## Computed minimum direct gap and electron affinity of films with (010) faces that contain tellurium

The following data cover 14 films with (010) faces that contain tellurium. For each, the table gives the minimum direct gap and electron affinity, calculated with HSE06@PBE in GPAW. The crystal structures were relaxed beforehand with PBEsol, a different method from the one used for the values here.

| crystal | crystal structure | film | minimum direct gap (eV) | electron affinity (eV) |
|---|---|---|---|---|
| Pb2TeS(010) | C2/m | 4.4 Å | 2.136 | 3.1 |
| K4TeC4S3N4(010) | – | 13 Å, Te at the surface | 4.626 | 1.5 |
| Ge3SnTe2Se2(010) | Cm | 10.3 Å | 0.990 | 3.9 |
| BiSbTe2Se(010) | Cm | 4.2 Å | 1.786 | 3.4 |
| MgCd2Te3(010) | Imm2 | 13.7 Å | 2.349 | 3.6 |
| Ge2BiSbTe5(010) | Cm | 12.1 Å | 1.032 | 3.8 |
| Ge5Te3S2(010) | Cm | 4.0 Å | 2.002 | 3.3 |
| Ge2SnTe3(010) | Cm | 4.2 Å | 1.109 | 3.6 |
| MgZn2Te2Se(010) | Imm2 | 6.4 Å | 2.247 | 3.4 |
| CsInTe3(010) | P2_1/c | 19.9 Å | 1.830 | 2.9 |
| Ge3Sn2Te3S2(010) | Cm | 6.2 Å | 0.719 | 4.0 |
| Ge4SnTe5(010) | Cm | 4.2 Å | 0.802 | 3.8 |
| RbTlTe(010) | Pnma | 10.2 Å | 1.843 | 2.3 |
| Cd3TeSeS(010) | Cm | 4.3 Å | 2.821 | 3.4 |

The minimum direct gap and the electron affinity tend to run in opposite directions here. Where the minimum direct gap is larger, the electron affinity is mostly smaller. Compare MgCd2Te3(010) with CsInTe3(010): the minimum direct gap of MgCd2Te3(010) is larger (2.349 eV against 1.830 eV), while its electron affinity is larger (3.6 eV against 2.9 eV). This runs against the tendency. Comparing Cd3TeSeS(010) with RbTlTe(010) gives one more exception: Cd3TeSeS(010) has a larger minimum direct gap, 2.821 eV against 1.843 eV, yet a larger electron affinity, 3.4 eV against 2.3 eV. A mean electron affinity of 3.7 eV is found for the 6 crystals that contain germanium, against 3.0 eV for all other crystals in the table.